**Calculated distance to the site's neighbours and change in volume per atom of point defects in crystals that contain tin**

The distance to the site's neighbours and change in volume per atom of 6 point defects in crystals that contain tin were calculated with LDA, using CP2K, and are collected in the table.

| crystal | crystal structure | defect | mean distance to neighbours (Å) | change in volume (%) |
|---|---|---|---|---|
| Sn2TeSeS2 | P3m1 | 12.5% Ga, +1% biaxial strain in the (0001) plane | 2.819 | 2.5 |
| SnS2 | CdI2 type | Se-doped, cell of 27 atoms | 2.660 | 1.0 |
| Si3Ge3Sn2 | P3m1 | Bi-doped, cell of 32 atoms | 2.653 | 1.1 |
| ZnCdSn2As4 | I-4 | In-doped, cell of 40 atoms | 2.627 | 1.8 |
| Si2GeSn | Pm | In-doped, +1.5% biaxial strain in the (010) plane, cell of 32 atoms | 2.577 | -0.4 |
| Ca2SnP2Cl2 | Pm | 25% Si | 2.471 | 0.9 |

The change in volume per atom and the distance to the site's neighbours tend to rise together. In-doped ZnCdSn2As4 and Se-doped SnS2 go against this: In-doped ZnCdSn2As4 has the larger change in volume per atom (1.8 % against 1.0 %), yet its distance to the site's neighbours is smaller (2.627 Å against 2.660 Å).